**Computed outward shift of the neighbours and maximum gap near the Fermi level for a set of point defects in crystals that contain tellurium**

Calculated values of outward shift of the neighbours and maximum gap near the Fermi level are reported here for 12 point defects in crystals that contain tellurium. They were obtained with VASP 6.6.1 at the r2SCAN+D3(BJ) level.

| crystal | crystal structure | defect | mean outward shift of neighbours (Å) | max. gap near the Fermi level (eV) |
|---|---|---|---|---|
| In2TeSe | P3m1 | Se vacancy (site 1 of 2), cell of 31 atoms | -0.242 | 0.4 |
| BiSb3Te3Se3 | R3m | Se vacancy (next to 6 Sb), cell of 29 atoms | -0.131 | 0.4 |
| Ga3InTe2S2 | P3m1 | S-on-Te antisite (site 1 of 2), cell of 32 atoms | -0.107 | 0.4 |
| Bi2Sb2Te5Se | R3m | Bi-on-Sb antisite (next to 6 Te), cell of 30 atoms | 0.055 | 0.4 |
| PbBi4Te7 | P-3m1 | Te-on-Bi antisite (site 2 of 2), cell of 36 atoms | -0.047 | 0.5 |
| W2Mo2TeS7 | P3m1 | W vacancy (site 1 of 2), cell of 35 atoms | 0.027 | 0.5 |
| Sb2Te3 | R-3m | Sb vacancy, cell of 34 atoms | -0.040 | 0.6 |
| Ga4TeSe2S | P3m1 | S-on-Ga antisite (site 3 of 4), cell of 32 atoms | 0.206 | 0.6 |
| Ga7InTe3Se5 | P3m1 | Te-on-Se antisite (site 1 of 5), cell of 48 atoms | 0.098 | 0.7 |
| Mo4TeSeS6 | Cm | Se-on-S antisite (site 4 of 6), cell of 24 atoms | 0.026 | 0.7 |
| BiSbTe2Se | P2/m | Sb vacancy, cell of 29 atoms | 0.068 | 0.7 |
| Mo4Te3S5 | Cm | Te-on-S antisite (site 5 of 5), cell of 24 atoms | 0.079 | 0.8 |

The values of outward shift of the neighbours span the interval between -0.242 Å, for the Se vacancy in In2TeSe, and 0.206 Å, for the S-on-Ga antisite in Ga4TeSe2S. On the whole, the maximum gap near the Fermi level tends to be larger where the outward shift of the neighbours is larger. A comparison of the Bi-on-Sb antisite in Bi2Sb2Te5Se and the Te-on-Bi antisite in PbBi4Te7 runs against this tendency. The Bi-on-Sb antisite in Bi2Sb2Te5Se has the larger outward shift of the neighbours of the two (0.055 Å against -0.047 Å), while its maximum gap near the Fermi level (0.4 eV) is smaller than that of the Te-on-Bi antisite in PbBi4Te7 (0.5 eV). A comparison of the S-on-Ga antisite in Ga4TeSe2S with the Se-on-S antisite in Mo4TeSeS6 gives a further counter-example. Despite its larger outward shift of the neighbours (0.206 Å, against 0.026 Å for the Se-on-S antisite in Mo4TeSeS6), the S-on-Ga antisite in Ga4TeSe2S shows a maximum gap near the Fermi level of 0.6 eV, which is smaller than the value of 0.7 eV obtained for the Se-on-S antisite in Mo4TeSeS6. The 3 crystals that contain indium have a mean outward shift of the neighbours of -0.084 Å, compared with 0.027 Å for the remainder.